## Comparing formation energy, density, minimum direct gap and mean nearest-neighbour distance across crystals of space group R-3m

Below, the table shows the formation energy, density, minimum direct gap and mean nearest-neighbour distance of 13 crystals of space group R-3m, as we calculate them with HSE06 in VASP.

```
crystal   formation energy (eV/atom)  density (g/cm³)  minimum direct gap (eV)  mean nearest-neighbour distance (Å)
KScS2                        -1.9422             2.67                      3.7                                 2.75
NaScS2                       -1.9368             2.72                      3.7                                 2.66
ScAuTe2                      -0.9032             6.27                      1.6                                 2.66
SrCaO2                       -2.8888             4.27                      5.2                                 2.47
AuIrSe2                      -0.3936            10.21                      2.2                                 2.44
Cs2Sn2O3                     -1.4201             4.91                      1.7                                 2.39
Cs2Ge2O3                     -1.4002             4.52                      1.8                                 2.25
GaCuS2                       -0.4996             4.23                      2.5                                 2.22
AlCuS2                       -0.8638             3.45                      3.4                                 2.22
ZnSnN2                        0.2429             7.89                      2.2                                 2.22
Li4NF                        -1.2032             1.71                      1.9                                 1.99
CdCN2                         0.0524             4.71                      3.7                                 1.52
NaN3                         -0.0585             1.81                      5.9                                 1.51
```

KScS2 has the largest mean nearest-neighbour distance in the table (2.75 Å), and NaN3 has the smallest mean nearest-neighbour distance (1.51 Å). Most crystals follow one pattern here: the higher the formation energy, the smaller the mean nearest-neighbour distance. Compared with Li4NF, AuIrSe2 goes against the trend. It has a higher formation energy, -0.3936 eV/atom instead of -1.2032 eV/atom, and still its mean nearest-neighbour distance of 2.44 Å is larger than the 1.99 Å of Li4NF.